**Films with (100) faces: work function and density of states near the Fermi level**

This table covers 8 films with (100) faces. Listed are work function and density of states near the Fermi level, calculated at the rVV10 level with VASP. The calculations used structures previously relaxed with r2SCAN.

```
crystal         crystal structure    film  work function (eV)  DOS within 0.2 eV of the Fermi level (states/eV per atom)
RuB2(100)                    Pmmn   7.1 Å               5.080                                                      0.311
NiPtSi2(100)               Pmn2_1   5.2 Å               4.845                                                      0.448
NbWSi2Ge2(100)               C2/m  16.3 Å               4.356                                                      0.460
WGe2(100)                  I4/mmm   8.3 Å               4.873                                                      0.520
HfSi(100)                    Pnma   6.8 Å               3.248                                                      0.564
ThOs2Si2(100)              I4/mmm   8.4 Å               4.470                                                      0.714
TiSi(100)                    Cmmm   5.4 Å               4.095                                                      0.977
Ta4W(100)                    I4/m   7.3 Å               4.251                                                      0.995
```

Density of states near the Fermi level is highest for Ta4W(100) (0.995 states/eV per atom) and lowest for RuB2(100) (0.311 states/eV per atom). The table shows a tendency for work function to be smaller where density of states near the Fermi level is higher. An exception: Ta4W(100) has a density of states near the Fermi level of 0.995 states/eV per atom against 0.564 states/eV per atom for HfSi(100), so the higher value, but a work function of 4.251 eV against 3.248 eV, which is larger.